# Calculated formation energy and mean nearest-neighbour distance of crystals that contain sulfur

This table contains calculated formation energy and mean nearest-neighbour distance for 11 crystals that contain sulfur. Method: PET-OMat-S. Program: UPET.

```
crystal,structure,formation energy (eV/atom),mean nearest-neighbour distance (Å)
Co2CS,Pmn2_1,0.09,1.9610
AgBS2,R3m,0.03,2.0143
AlGaS3,Imma,-0.65,2.3185
ScCuS2,P-4m2,-1.16,2.3686
CuInS2,I-42d,-0.49,2.3731
Ca2CuS3,P-6,-1.10,2.3880
AlGa2Ag3S6,P31m,-0.47,2.4377
CaMo6S8,R-3,-0.91,2.4404
Hf3P2SeS2,Amm2,-1.05,2.5665
BaSr7Zn4S12,Pm,-1.67,2.5816
Ba3HfSn2S9,Cmmm,-1.23,2.7004
```

Across the table, the formation energy ranges from -1.67 eV/atom for BaSr7Zn4S12 to 0.09 eV/atom for Co2CS. The table shows a tendency for the mean nearest-neighbour distance to be smaller in crystals whose formation energy is higher. The tendency does not hold in every case. Compare AlGa2Ag3S6 and ScCuS2: the former has the higher formation energy (-0.47 eV/atom against -1.16 eV/atom), but its mean nearest-neighbour distance is larger (2.4377 Å against 2.3686 Å). Formation energy: -0.91 eV/atom (CaMo6S8) against -1.10 eV/atom (Ca2CuS3). Mean nearest-neighbour distance: 2.4404 Å (CaMo6S8) against 2.3880 Å (Ca2CuS3). Here too the formation energy of CaMo6S8 is higher and its mean nearest-neighbour distance is larger, contrary to the tendency.